A survey of defect formation energy, outward shift of the neighbours and maximum shift of a host atom in point defects in crystals that contain germanium

For 14 point defects in crystals that contain germanium, the defect formation energy, outward shift of the neighbours and maximum shift of a host atom were calculated with SevenNet-l3i5, using SevenNet. The results are collected in the table that follows.

| crystal | crystal structure | defect | defect formation energy (eV) | mean outward shift of neighbours (Å) | max. shift of a host atom (Å) |
|---|---|---|---|---|---|
| Si14GeC | P3m1 | Si vacancy (site 6 of 14), cell of 47 atoms | 2.66 | 0.171 | 0.300 |
| Si3GeO8 | C2/m | Si vacancy (site 2 of 2), cell of 35 atoms | 13.85 | 0.129 | 0.158 |
| Si4GeSn3 | P3m1 | Ge-on-Si antisite (site 3 of 4), cell of 32 atoms | -0.18 | 0.047 | 0.049 |
| GeSn4Te5 | R-3m | Sn vacancy (site 2 of 2), cell of 29 atoms | 0.40 | 0.026 | 0.261 |
| Mg8SiGe3 | Pm-3m | Mg vacancy, cell of 23 atoms | 0.87 | 0.020 | 0.157 |
| Pt6SiGe2 | P-62m | Ge vacancy, cell of 26 atoms | 1.64 | 0.002 | 0.321 |
| Si4Ge3Sn | R3m | Si-on-Ge antisite (site 2 of 3), cell of 32 atoms | 0.04 | -0.042 | 0.047 |
| Si3Ge5 | Cm | Si-on-Ge antisite (site 7 of 10), cell of 32 atoms | -0.01 | -0.046 | 0.056 |
| GeSn | wurtzite | Ge-on-Sn antisite, cell of 36 atoms | 0.14 | -0.137 | 0.138 |
| SiGe3Sn2N8 | Pm | N vacancy (site 7 of 8), cell of 27 atoms | 0.51 | -0.162 | 0.206 |
| GeSn3O8 | Pmm2 | O vacancy (site 8 of 8), cell of 23 atoms | 3.88 | -0.179 | 0.705 |
| SiGe4Sn3 | P3m1 | Ge vacancy (site 3 of 4), cell of 31 atoms | 0.96 | -0.427 | 0.462 |
| GaAuGeTe4 | I-4 | Ge vacancy, cell of 34 atoms | 1.27 | -0.510 | 0.534 |
| SiGeSn | P3m1 | Ge vacancy (next to 4 Si), cell of 23 atoms | 1.26 | -0.618 | 2.146 |

Among these crystals, the Ge vacancy in SiGeSn has the largest maximum shift of a host atom, at 2.146 Å, and the Si-on-Ge antisite in Si4Ge3Sn the smallest, at 0.047 Å. Crystals with a larger maximum shift of a host atom tend, on the whole, to have a higher defect formation energy as well. The trend fails for the Ge vacancy in SiGe4Sn3 against the Si vacancy in Si3GeO8: the Ge vacancy in SiGe4Sn3 leads in maximum shift of a host atom (0.462 Å against 0.158 Å), but its defect formation energy is lower (0.96 eV against 13.85 eV).

The defect energies apply to neutral defects, with atoms exchanged with the pure elements.